## Elastic constant C12 and minimum direct gap for a set of crystals of space group P4/mmm

For 9 crystals of space group P4/mmm, we calculated the elastic constant C12 and minimum direct gap using r2SCAN as implemented in VASP 6.6.1, and the results are collected here.

| crystal | C12 (GPa) | minimum direct gap (eV) |
|---|---|---|
| ZrSF2 | 11.2 | 1.6 |
| HfSF2 | 12.7 | 2.0 |
| ScAlN2 | 56.7 | 1.1 |
| ScInN2 | 75.7 | 1.3 |
| KLaHf2O6 | 76.3 | 4.3 |
| Sc5InN6 | 80.2 | 0.5 |
| KHf2BiO6 | 83.6 | 3.3 |
| LuBi2ClO4 | 105.2 | 2.0 |
| TaAlPb2O6 | 116.3 | 1.9 |

Across these crystals, the minimum direct gap gives little guide to the elastic constant C12. Not all of these crystals are known to be makeable, since calculations of this kind cannot show that, and some exist only on paper.